We compute the minimum direct gaps of 9 crystals that contain indium with LDA, using GPAW 26.7.0, and collect the results in the table. Before these calculations, we relax the crystal structures with r2SCAN. The formula alone fixes the mean atomic mass, so the calculations do not affect it.

| crystal | structure | mean atomic mass (u) | minimum direct gap (eV) |
|---|---|---|---|
| ScAl2InO6 | Cm | 31 | 2.74 |
| LiInO2 | I4_1/amd | 38 | 2.53 |
| CaIn2O4 | spinel | 48 | 2.00 |
| InAlN2 | Pca2_1 | 42 | 1.57 |
| Sc2AlIn2N5 | C2/m | 42 | 1.55 |
| ScGaIn2N4 | Cm | 50 | 1.52 |
| Sc5InN6 | P-6m2 | 35 | 1.37 |
| Al2In2SbP3 | Amm2 | 62 | 0.44 |
| In2BP3 | I-4m2 | 56 | 0.29 |

At 2.74 eV, the minimum direct gap of ScAl2InO6 exceeds that of every other crystal here, and at 0.29 eV, the minimum direct gap of In2BP3 falls below all the rest. A higher mean atomic mass tends to go with a smaller minimum direct gap in this set.

CaIn2O4 and Sc5InN6 run against this tendency: CaIn2O4 has the higher mean atomic mass of the two (48 u against 35 u), yet its minimum direct gap, 2.00 eV, is larger than that of Sc5InN6, 1.37 eV. Splitting the table, we find a mean minimum direct gap of 2.42 eV for the 3 crystals that contain oxygen and of 1.12 eV for all others.

Some of these crystals exist only on paper, and calculations like these do not reveal whether every one of them can be made.